### The change in volume per atom and distance to the site's neighbours of point defects in crystals that contain niobium as calculated

Below are 19 point defects in crystals that contain niobium with their change in volume per atom and distance to the site's neighbours. All values are calculated, with PBEsol in VASP.

```
crystal       crystal structure                                           defect  change in volume (%)  mean distance to neighbours (Å)
TaNbVC3                    P3m1                       Hf-doped, cell of 24 atoms                   2.9                             2.21
Nb3MoN4                    Pmm2                                         8.33% Sb                   1.8                             2.37
Y2Nb2SeSN4                P-6m2                                            25% C                   1.7                             2.13
NbAlO4                     C2/m                                           25% Sn                   1.6                             2.06
Nb2W2Mo                      Cm                                         16.7% Zr                   1.3                             2.81
HfNb5N6                   P-6m2                                          16.7% C                   1.1                             2.19
Zr2HfNbN4                 P-6m2                        B-doped, cell of 32 atoms                   1.0                             2.27
Nb3Ga2                   P4/mbm                       Sc-doped, cell of 30 atoms                   0.8                             2.71
TaNb5As3P3                   C2                       Se-doped, cell of 36 atoms                   0.6                             2.59
Ti2Ta3Nb2C7                 R3m                                          4.76% B                   0.4                             2.23
TiNbGe2                    Cmmm                                         12.5% Ta                   0.4                             2.61
Ta3Nb2VAs3P3                 C2                                         11.1% Ge                   0.1                             2.59
Nb3Al                     Pm-3n                       Ta-doped, cell of 32 atoms                   0.1                             2.98
TaNbN2                    P-3m1                                          4.17% O                   0.0                             2.26
TiNbSi2                    Immm  10% As, +0.5% biaxial strain in the (001) plane                  −0.1                             2.86
Nb2W3C2N3                  P3m1                        O-doped, cell of 40 atoms                  −0.1                             2.24
LiNbF6                      R-3                                          4.17% O                  −0.7                             1.99
Nb3Sn                     Pm-3n                       Si-doped, cell of 32 atoms                  −1.3                             2.83
NbSi2C3                   I-4m2                        V-doped, cell of 30 atoms                  −1.4                             1.98
```

The change in volume per atom and the distance to the site's neighbours do not appear to be related in any clear way here. In this table the largest change in volume per atom belongs to Hf-doped TaNbVC3, with 2.9 %, and the smallest change in volume per atom to V-doped NbSi2C3, with −1.4 %.